We calculated the band gaps of 8 crystals of space group P3m1 that contain nitrogen. The calculations used PBE and were run in GPAW with local orbitals. The structures used here were relaxed with PBEsol before these calculations were made. The mean atomic mass is not a result of the calculations. It follows from the formula.

```
crystal,band gap (eV),mean atomic mass (u)
GaAlN2,2.91,31.18
ScInN2,1.53,46.95
InAlN2,0.98,42.45
GaInN2,0.37,53.14
Ga3AsN2,0.00,52.02
Ga3PN2,0.00,44.69
Ga3SbN2,0.00,59.82
GaInAsN,0.00,68.37
```

As a tendency, the band gap is smaller in crystals whose mean atomic mass is higher. Compare GaInN2 with Ga3PN2. The mean atomic mass is 53.14 u for GaInN2 and 44.69 u for Ga3PN2. The band gap is 0.37 eV for GaInN2 and 0.00 eV for Ga3PN2, so it is larger for the crystal with the higher mean atomic mass.